Band gaps in a set of crystals of space group P3m1

This entry holds the band gaps of 10 crystals of space group P3m1, as calculated with optB88-vdW in CP2K. Before these calculations, all structures were relaxed with PBEsol. The mean atomic masses were worked out from the formulas alone.

| crystal | band gap (eV) | mean atomic mass (u) |
|---|---|---|
| TiSi5C6 | 1.1 | 22 |
| Si5GeC6 | 1.9 | 24 |
| ZrSi5C6 | 0.7 | 25 |
| Si5Ge2C3 | 0.0 | 32 |
| HfSi5C6 | 1.2 | 33 |
| ZrSiGe2 | 0.0 | 66 |
| Ge2Sn5C3 | 0.0 | 77 |
| AlTlAsP | 0.2 | 84 |
| Ta2VWC2 | 0.0 | 103 |
| Ge2Pb5C3 | 0.0 | 122 |

On the whole, the band gap falls as the mean atomic mass rises: where the mean atomic mass is higher, the band gap is mostly smaller. The tendency does not hold for AlTlAsP and Si5Ge2C3. Although AlTlAsP has the higher mean atomic mass, 84 u compared with 32 u, its band gap of 0.2 eV is larger than the 0.0 eV of Si5Ge2C3.

Among the 6 crystals that contain silicon, the mean band gap is 0.8 eV, compared with 0.1 eV for the remaining ones. The series TiSi5C6 1.1 eV, ZrSi5C6 0.7 eV, HfSi5C6 1.2 eV shows no steady trend in the band gap down the group.